Comparing density, elastic constant C11, elastic constant C44 and lattice parameter a across crystals with the half-Heusler structure that contain antimony

This table covers 7 crystals with the half-Heusler structure that contain antimony. For each one it gives the density, elastic constant C11, elastic constant C44 and lattice parameter a. We calculated these with PBEsol, using the unnamed plane-wave code.

```
crystal,density (g/cm³),C11 (GPa),C44 (GPa),a (Å)
InNiSb,8.3,157.54,32.60,6.186
MnPtSb,10.7,158.13,41.92,6.143
ScPtSb,9.6,189.26,67.28,6.312
FeNiSb,8.2,155.28,34.70,5.762
MnPdSb,8.2,132.57,36.04,6.122
ScNiSb,6.8,218.75,70.78,6.031
ScPdSb,7.3,164.33,60.27,6.292
```

Of all the crystals, ScNiSb has the highest elastic constant C11 (218.75 GPa). MnPdSb has the lowest elastic constant C11 (132.57 GPa). The elastic constant C11 and the elastic constant C44 tend to rise together. A crystal with a higher elastic constant C11 usually has a higher elastic constant C44 too. InNiSb does not fit the trend when compared with MnPdSb. It has the higher elastic constant C11 of the two (157.54 GPa and 132.57 GPa). However, its elastic constant C44 is lower (32.60 GPa and 36.04 GPa). We can follow one element down its group: ScNiSb 218.75 GPa, ScPdSb 164.33 GPa, ScPtSb 189.26 GPa. The elastic constant C11 does not follow a single direction.